# Crystals that contain carbon: c-axis product of resistivity and mean free path, c-axis Drude plasma energy and mean nearest-neighbour distance

PBE calculations in VASP 6.6.1 supply the c-axis product of resistivity and mean free path, c-axis Drude plasma energy and mean nearest-neighbour distance for the 10 crystals that contain carbon of this table. No calculation is needed for the mean atomic mass, which the formula fixes.

```
crystal            mean atomic mass (u)  c-axis product of resistivity and mean free path (×10⁻¹⁶ Ω m²)  c-axis Drude plasma energy (eV)  mean nearest-neighbour distance (Å)
MoSi2C3 (P3m1)                       31                                                         115.097                              1.3                                1.924
TaSi2C3 (P3m1)                       46                                                          14.894                              2.8                                1.947
Zr2HfC3 (P-3m1)                      66                                                          29.769                              3.3                                2.340
LaNi2B2C (I4/mmm)                    48                                                          18.890                              3.9                                1.902
LuNi2P2C (I4/mmm)                    61                                                          12.805                              4.0                                2.032
YNi2B2C (I4/mmm)                     40                                                          12.407                              4.1                                1.862
WSiC2 (P-4m2)                        59                                                           8.597                              5.2                                1.952
Zr2TaC3 (I4/mmm)                     67                                                          12.819                              5.4                                2.269
TiNbC2 (R-3m)                        41                                                           9.766                              5.8                                2.198
TiTaC2 (R-3m)                        63                                                           9.256                              6.2                                2.200
```

Of the crystals listed, TiTaC2 has the highest c-axis Drude plasma energy, at 6.2 eV, and MoSi2C3 the lowest, at 1.3 eV. In most cases, a crystal with a higher c-axis Drude plasma energy has a smaller c-axis product of resistivity and mean free path. Compared with YNi2B2C, Zr2TaC3 has the higher c-axis Drude plasma energy (5.4 eV against 4.1 eV) and still the larger c-axis product of resistivity and mean free path (12.819 ×10⁻¹⁶ Ω m² against 12.407 ×10⁻¹⁶ Ω m²). Crystals that contain silicon, 3 in number, average 3.1 eV in c-axis Drude plasma energy. The remaining ones average 4.7 eV.